This page collects change in volume per atom and distance to the site's neighbours for 12 point defects in crystals that contain oxygen. All values come from PET-OMat-S calculations in UPET 0.3.1.

| crystal | crystal structure | defect | change in volume (%) | mean distance to neighbours (Å) |
|---|---|---|---|---|
| LaAlO3 | R-3c | Cd-doped, cell of 40 atoms | 5.16 | 2.186 |
| Y2Si2O7 | C2/m | In-doped, cell of 33 atoms | 4.58 | 2.015 |
| Ba2ZrPbO6 | Fm-3m | Sr-doped, cell of 40 atoms | -0.55 | 2.995 |
| CsSbO3 | cubic perovskite | 12.5% Sn | 0.59 | 2.184 |
| Ba2H3NO6 | P-62m | K-doped, cell of 24 atoms | 1.95 | 3.017 |
| Mg5ZnO6 | C2/m | 16.7% N | 1.80 | 2.171 |
| Ba6Ni5O15 | R32 | Pt-doped, cell of 26 atoms | 2.83 | 2.032 |
| ReWO6 | P4/mmm | 16.7% Cl | 28.98 | 2.500 |
| Al2O3 | C2/m | Er-doped, cell of 60 atoms | 2.24 | 2.051 |
| VInO3 | R32 | 4.17% F | 0.71 | 2.138 |
| SrCu2O3 | Pmmn | 8.33% N | 0.63 | 1.836 |
| TiZnO3 | R3c | Bi-doped, cell of 40 atoms | 3.76 | 2.190 |

Of all crystals in the table, ReWO6 with 16.7% Cl has the largest change in volume per atom (28.98 %) and Sr-doped Ba2ZrPbO6 the smallest (-0.55 %). The distance to the site's neighbours does not follow the change in volume per atom in any clear way here.